# Crystals of space group P2_1/m, calculated density of states near the Fermi level and formation energy

GPAW 26.7.0 calculations with PBE+D3(BJ) gave the density of states near the Fermi level and formation energy of the 7 crystals of space group P2_1/m set out in the table. Mean atomic masses are worked out from the formulae alone and are not part of the computed results.

```json
[
  {"crystal": "ZrSe3", "DOS within 0.2 eV of the Fermi level (states/eV per atom)": 0.1, "mean atomic mass (u)": 82.03, "formation energy (eV/atom)": -1.09},
  {"crystal": "HfTeS2", "DOS within 0.2 eV of the Fermi level (states/eV per atom)": 0.1, "mean atomic mass (u)": 92.55, "formation energy (eV/atom)": -1.19},
  {"crystal": "TaSeS", "DOS within 0.2 eV of the Fermi level (states/eV per atom)": 0.5, "mean atomic mass (u)": 97.33, "formation energy (eV/atom)": -0.97},
  {"crystal": "TiSeS", "DOS within 0.2 eV of the Fermi level (states/eV per atom)": 0.2, "mean atomic mass (u)": 52.97, "formation energy (eV/atom)": -1.28},
  {"crystal": "NbFeTe3", "DOS within 0.2 eV of the Fermi level (states/eV per atom)": 0.5, "mean atomic mass (u)": 106.31, "formation energy (eV/atom)": -0.30},
  {"crystal": "HfTe3", "DOS within 0.2 eV of the Fermi level (states/eV per atom)": 0.3, "mean atomic mass (u)": 140.32, "formation energy (eV/atom)": -0.65},
  {"crystal": "SbP2", "DOS within 0.2 eV of the Fermi level (states/eV per atom)": 0.4, "mean atomic mass (u)": 61.24, "formation energy (eV/atom)": 0.13}
]
```

By and large, the formation energy rises with the density of states near the Fermi level. Crystals whose density of states near the Fermi level is higher tend to have a formation energy that is higher. TaSeS goes against this: its density of states near the Fermi level is higher than that of SbP2 (0.5 states/eV per atom against 0.4 states/eV per atom), yet its formation energy is lower (−0.97 eV/atom against 0.13 eV/atom).